Computed mean nearest-neighbour distance and band gap for a set of crystals of space group P6_3mc that contain carbon

Listed below are 9 crystals of space group P6_3mc that contain carbon with their mean nearest-neighbour distance and band gap. All values were computed with PBEsol using VASP 6.6.1.

| crystal | mean nearest-neighbour distance (Å) | band gap (eV) |
|---|---|---|
| CuCSN | 1.4684 | 1.9 |
| AuCSN | 1.5139 | 1.0 |
| AgCSN | 1.5337 | 2.1 |
| NbBC2 | 1.7635 | 0.0 |
| VAlC2 | 1.9012 | 0.6 |
| Al5AsC3 | 2.0495 | 0.0 |
| NbInC2 | 2.0496 | 0.4 |
| GeSn3C2 | 2.2600 | 0.0 |
| TiTaAlC | 2.2987 | 0.0 |

Crystals with a larger band gap tend to have a smaller mean nearest-neighbour distance. A deviation: NbInC2 has band gap 0.4 eV and mean nearest-neighbour distance 2.0496 Å, while NbBC2 has band gap 0.0 eV and mean nearest-neighbour distance 1.7635 Å. Although the band gap of NbInC2 is larger, its mean nearest-neighbour distance is larger.